# Values of bulk modulus, effective electron mass and elastic constant C11 for crystals that contain chlorine

We calculated bulk modulus, effective electron mass and elastic constant C11 for 8 crystals that contain chlorine. The method was PBE+D3(BJ) and the program was SIESTA 5.4.2. The results are collected in the table below.

```json
[
  {"crystal": "LiAgCl2 (R-3m)", "bulk modulus (GPa)": 41.4, "electron mass (mₑ)": 0.386, "C11 (GPa)": 56.9},
  {"crystal": "Mg2PCl (R3m)", "bulk modulus (GPa)": 34.0, "electron mass (mₑ)": 0.190, "C11 (GPa)": 73.1},
  {"crystal": "Mg2AsCl (P3m1)", "bulk modulus (GPa)": 50.6, "electron mass (mₑ)": 0.196, "C11 (GPa)": 90.5},
  {"crystal": "KSr2AsCl2 (P-6m2)", "bulk modulus (GPa)": 28.8, "electron mass (mₑ)": 0.275, "C11 (GPa)": 51.0},
  {"crystal": "Rb3BrCl2 (P-6m2)", "bulk modulus (GPa)": 16.0, "electron mass (mₑ)": 0.415, "C11 (GPa)": 20.8},
  {"crystal": "KPb2PCl2 (P-6m2)", "bulk modulus (GPa)": 34.2, "electron mass (mₑ)": 0.568, "C11 (GPa)": 47.5},
  {"crystal": "Cs3BrCl2 (P-6m2)", "bulk modulus (GPa)": 14.1, "electron mass (mₑ)": 0.389, "C11 (GPa)": 17.1},
  {"crystal": "Cs2CdCl2F2 (I4/mmm)", "bulk modulus (GPa)": 27.3, "electron mass (mₑ)": 0.526, "C11 (GPa)": 46.5}
]
```

Most crystals with a higher bulk modulus also have a higher elastic constant C11. This is a tendency, not a strict rule. The tendency does not hold everywhere. Take LiAgCl2 and Mg2PCl. The bulk modulus of LiAgCl2 is 41.4 GPa and that of Mg2PCl is 34.0 GPa, so LiAgCl2 has the higher bulk modulus. Even so, the elastic constant C11 of LiAgCl2 is lower than that of Mg2PCl, 56.9 GPa compared with 73.1 GPa. The elastic constant C11 is highest for Mg2AsCl (90.5 GPa) and lowest for Cs3BrCl2 (17.1 GPa).